## Calculated distance to the site's neighbours, change in volume per atom and substitution energy for vanadium-doped crystals

The distance to the site's neighbours, change in volume per atom and substitution energy given here for 7 vanadium-doped crystals are results of PBE calculations carried out with Quantum ESPRESSO 7.5.

| crystal | crystal structure | defect | mean distance to neighbours (Å) | change in volume (%) | substitution energy (eV) |
|---|---|---|---|---|---|
| HfSi2SnO8 | I-4m2 | V-doped, cell of 48 atoms | 2.1305 | -1.27 | -1.1 |
| Ba2FeMoO6 | Fm-3m | V-doped, cell of 40 atoms | 1.9453 | -1.20 | -0.7 |
| TiCoNiSi3 | R3m | V-doped, −1% biaxial strain in the (0001) plane, cell of 24 atoms | 2.5720 | -0.79 | 0.3 |
| MoSi2 | Fmmm | V-doped, +0.75% biaxial strain in the (110) plane, cell of 27 atoms | 2.6070 | -0.31 | 0.3 |
| TiTaSi2C4 | P3m1 | V-doped, cell of 32 atoms | 1.9471 | -0.98 | 0.7 |
| HfTiH4 | R-3m | V-doped, cell of 24 atoms | 1.9035 | -1.50 | 1.2 |
| ZrHfTi2N4 | I-4m2 | V-doped, cell of 32 atoms | 2.2002 | -0.23 | 1.6 |

Where the change in volume per atom is larger, the distance to the site's neighbours is usually larger too. This does not hold for V-doped Ba2FeMoO6 and V-doped HfSi2SnO8. The change in volume per atom of V-doped Ba2FeMoO6 is larger, -1.20 % against -1.27 %, while its distance to the site's neighbours is smaller, 1.9453 Å against 2.1305 Å. Among the crystals listed, the change in volume per atom is largest for V-doped ZrHfTi2N4 at -0.23 % and smallest for V-doped HfTiH4 at -1.50 %. The defects are neutral, and their energies refer to atoms exchanged with the pure elements.